## Crystals of space group Pmc2_1: volume per atom and formation energy

The volume per atom and formation energy listed here for 10 crystals of space group Pmc2_1 are calculated values. We obtained them with PET-OMat-S in UPET. Unlike the other columns, the mean atomic mass does not come from the calculations but from the formula of each crystal.

\begin{tabular}{lrrr}
\hline
crystal & volume per atom (Å³) & formation energy (eV/atom) & mean atomic mass (u) \\
\hline
MgCdSe2 & 28.37 & -0.9375 & 74 \\
NiPdSi2 & 13.54 & -0.4860 & 55 \\
Al4FeOs & 13.66 & -0.3711 & 59 \\
NiPdGe2 & 15.11 & -0.3571 & 78 \\
NiPdSn2 & 18.46 & -0.3498 & 101 \\
Co4SiGe & 11.12 & -0.3009 & 56 \\
Ga2SbAs & 26.83 & -0.2145 & 84 \\
GaInN2 & 13.79 & -0.2128 & 53 \\
GaInSbAs & 29.84 & -0.1644 & 95 \\
CoCuSiGe & 13.39 & -0.1155 & 56 \\
\hline
\end{tabular}

Across the table, a higher mean atomic mass tends to go with a larger volume per atom. Compare Co4SiGe with GaInN2. Although Co4SiGe has the higher mean atomic mass (56 u, against 53 u), its volume per atom of 11.12 Å³ is smaller than the 13.79 Å³ of GaInN2. The same happens for NiPdSn2 and MgCdSe2. Although NiPdSn2 has a higher mean atomic mass (101 u, against 74 u for MgCdSe2), its volume per atom is smaller, at 18.46 Å³ compared with 28.37 Å³. On average, the volume per atom is 12.68 Å³ for the 3 crystals that contain silicon, and 20.87 Å³ for the rest. Of the crystals listed, GaInSbAs has the largest volume per atom (29.84 Å³) and Co4SiGe the smallest (11.12 Å³). Down one group of the periodic table, with everything else unchanged, the volume per atom rises step by step: NiPdSi2 13.54 Å³, NiPdGe2 15.11 Å³, NiPdSn2 18.46 Å³.